### Calculated volume per atom, minimum direct gap and Poisson's ratio, crystals that contain oxygen

This entry records the volume per atom, minimum direct gap and Poisson's ratio of 6 crystals that contain oxygen. The values came from PBEsol calculations run in VASP 6.6.1. The mean atomic mass was added from the formula and did not come from the calculations.

```json
[
  {"crystal": "AlFeO3 (R32)", "volume per atom (Å³)": 9.2, "mean atomic mass (u)": 26, "minimum direct gap (eV)": 0.74, "Poisson's ratio": 0.2892},
  {"crystal": "Si3GeO8 (R-3)", "volume per atom (Å³)": 7.7, "mean atomic mass (u)": 24, "minimum direct gap (eV)": 2.87, "Poisson's ratio": 0.2337},
  {"crystal": "MgZnCd2O4 (R3m)", "volume per atom (Å³)": 14.0, "mean atomic mass (u)": 47, "minimum direct gap (eV)": 0.25, "Poisson's ratio": 0.3924},
  {"crystal": "AlGaIn2O6 (R-3)", "volume per atom (Å³)": 10.5, "mean atomic mass (u)": 42, "minimum direct gap (eV)": 1.97, "Poisson's ratio": 0.2683},
  {"crystal": "ScAl2GaO6 (P-3m1)", "volume per atom (Å³)": 10.0, "mean atomic mass (u)": 26, "minimum direct gap (eV)": 3.37, "Poisson's ratio": 0.2888},
  {"crystal": "Y2InCu3O6 (C2/m)", "volume per atom (Å³)": 14.7, "mean atomic mass (u)": 48, "minimum direct gap (eV)": 1.89, "Poisson's ratio": 0.3823}
]
```

Crystals with a higher Poisson's ratio mostly had a smaller minimum direct gap. Against this tendency, the minimum direct gap of ScAl2GaO6 (3.37 eV) was larger than that of Si3GeO8 (2.87 eV), even though ScAl2GaO6 had the higher Poisson's ratio (0.2888 against 0.2337). Averaged over the 3 crystals that contain aluminium, the Poisson's ratio was 0.2821, against 0.3361 for the rest. MgZnCd2O4 came out with the highest Poisson's ratio (0.3924), while Si3GeO8 had the lowest Poisson's ratio (0.2337).